Results for crystals of space group P4/mmm: formation energy, elastic constant C13 and mean nearest-neighbour distance

The table below lists the formation energy, elastic constant C13 and mean nearest-neighbour distance of 11 crystals of space group P4/mmm, all calculated with rev-vdW-DF2 in CP2K.

```
crystal       formation energy (eV/atom)  C13 (GPa)  mean nearest-neighbour distance (Å)
TiNbN2                            −1.582        129                               2.1705
HfTaC2                            −0.981        119                               2.2578
ZrTiC2                            −0.892        106                               2.2636
HfTaGe2                           −0.237         37                               2.6669
CaYAsS                            −1.944         22                               2.8752
Sn2Pb2TeSe2S                      −0.508         10                               3.0410
Pb2TeS                            −0.488          8                               3.1821
Ge2TeS                            −0.173          4                               2.9001
K3BaSe2Cl                         −1.580          4                               3.2189
K3BaSe2Br                         −1.527          4                               3.2782
K3BaSe2I                          −1.428          3                               3.3570
```

There is a rough trend that the mean nearest-neighbour distance is smaller where the elastic constant C13 is higher. The trend breaks for Pb2TeS and Ge2TeS. Pb2TeS has an elastic constant C13 of 8 GPa and Ge2TeS one of 4 GPa, yet the mean nearest-neighbour distance is 3.1821 Å for Pb2TeS and 2.9001 Å for Ge2TeS, so larger for Pb2TeS. Of all crystals in the table, TiNbN2 has the highest elastic constant C13 (129 GPa) and K3BaSe2I the lowest elastic constant C13 (3 GPa). If we split the table, the 4 crystals that contain selenium average 5 GPa in elastic constant C13, and the remaining ones 61 GPa.